Distance to the site's neighbours, change in volume per atom and substitution energy of point defects in crystals that contain molybdenum

In this experiment 12 point defects in crystals that contain molybdenum were calculated with r2SCAN+rVV10 in the unnamed code, and their distance to the site's neighbours, change in volume per atom and substitution energy are set out below.

```
crystal	crystal structure	defect	mean distance to neighbours (Å)	change in volume (%)	substitution energy (eV)
CsLiMoO4	F-43m	Co-doped, cell of 28 atoms	1.89	1.646	4.231
WMoTe2Se2	P3m1	Bi-doped, cell of 48 atoms	2.85	0.977	2.403
WMo3Te5S3	Cm	P-doped, cell of 24 atoms	2.38	-0.975	1.542
MoP	WC type	Pb-doped, cell of 36 atoms	2.65	3.380	6.135
Mo2TeSeS2	P3m1	Al-doped, cell of 36 atoms	2.48	0.362	2.336
WMoTe2S2	P-6m2	P-doped, −1.6% biaxial strain in the (0001) plane, cell of 24 atoms	2.45	-1.133	1.325
MoTe2	P6_3/mmc	Mn-doped, cell of 24 atoms	2.69	0.530	0.961
Ti2MoSi2	P4/mbm	W-doped, cell of 30 atoms	2.56	-0.095	0.260
MoO3	P2_1/m	P-doped, cell of 32 atoms	1.62	7.732	4.978
WMo2Te4Se2	P-6m2	P-doped, cell of 36 atoms	2.37	-1.092	0.509
CaMo2PbO8	I-4	V-doped, cell of 24 atoms	1.73	-4.702	0.473
Mo3TeSeS4	Cm	Br-doped, cell of 45 atoms	2.60	1.023	1.617
```

The highest substitution energy belongs to Pb-doped MoP (6.135 eV) and the lowest to W-doped Ti2MoSi2 (0.260 eV). On the whole, the change in volume per atom is larger where the substitution energy is higher.

P-doped WMoTe2S2 and W-doped Ti2MoSi2 do not fit the pattern. With 1.325 eV, P-doped WMoTe2S2 has a higher substitution energy than W-doped Ti2MoSi2 with 0.260 eV, yet the change in volume per atom of P-doped WMoTe2S2 (−1.133 %) is smaller than that of W-doped Ti2MoSi2 (−0.095 %). Dividing the table by whether the crystals contain tellurium gives a mean substitution energy of 1.528 eV for the 7 that do and 3.215 eV for those that do not.